# Table of distance to the site's neighbours and change in volume per atom for point defects in crystals that contain phosphorus

The table lists the distance to the site's neighbours and change in volume per atom of 10 point defects in crystals that contain phosphorus, calculated with r2SCAN+D4 in the unnamed code.

| crystal | crystal structure | defect | mean distance to neighbours (Å) | change in volume (%) |
|---|---|---|---|---|
| B3PC6N2 | P1 | O-doped, cell of 48 atoms | 1.7435 | 0.99 |
| Ga6PN5 | Cm | 20% C | 1.9644 | 0.97 |
| AlGa3PN3 | Cm | 5.56% Zn | 2.1101 | −0.54 |
| MgSiP2 | I-42d | Ga-doped, cell of 64 atoms | 2.3407 | 0.41 |
| ZnCdSi2P4 | I-4 | Au-doped, cell of 40 atoms | 2.4181 | −0.79 |
| Ga3AsP2 | Cm | Se-doped, cell of 36 atoms | 2.5296 | 0.43 |
| Ga7As3P4 | R3 | In-doped, cell of 28 atoms | 2.5447 | 1.72 |
| AlIn4As2P3 | R3m | Se-doped, cell of 30 atoms | 2.7192 | 2.01 |
| CdP2 | Pna2_1 | Tl-doped, cell of 24 atoms | 2.7370 | 1.92 |
| InP | rock salt | Mg-doped, cell of 32 atoms | 2.7435 | −0.45 |

Change in volume per atom and distance to the site's neighbours show no consistent trend with respect to each other here. The 3 crystals that contain nitrogen have a mean distance to the site's neighbours of 1.9393 Å. For the others, the mean is 2.5761 Å.